Net spin moments per atom of crystals that contain oxygen

For this table I ran FLEUR MaX-R8.1 with PBE on 10 crystals that contain oxygen and took their net spin moments per atom from the output. The column with the mean atomic mass is taken from the formula, not from the calculations.

| crystal | structure | mean atomic mass (u) | net moment per atom (μB) |
|---|---|---|---|
| Li3V2SbO6 | C2/m | 28.37 | 0.33 |
| MnO2 | rutile | 28.98 | 1.00 |
| VCrO4 | Cmcm | 27.82 | 0.50 |
| ZnCr2O4 | I4_1/amd | 33.34 | 0.00 |
| MnNiO3 | R-3 | 32.33 | 0.20 |
| NaNdO2 | I4_1/amd | 49.81 | 0.75 |
| Gd2SeO2 | P-3m1 | 85.09 | 2.80 |
| TiNbV2O8 | C2/m | 30.89 | 0.25 |
| TiFeO3 | R-3 | 30.34 | 0.80 |
| Pr2CuO4 | I4/mmm | 58.48 | 0.50 |

Of all the crystals here, Gd2SeO2 has the largest net spin moment per atom, 2.80 μB, and ZnCr2O4 the smallest net spin moment per atom, 0.00 μB. As far as I can tell, knowing the net spin moment per atom of a crystal in this set tells you little about its mean atomic mass.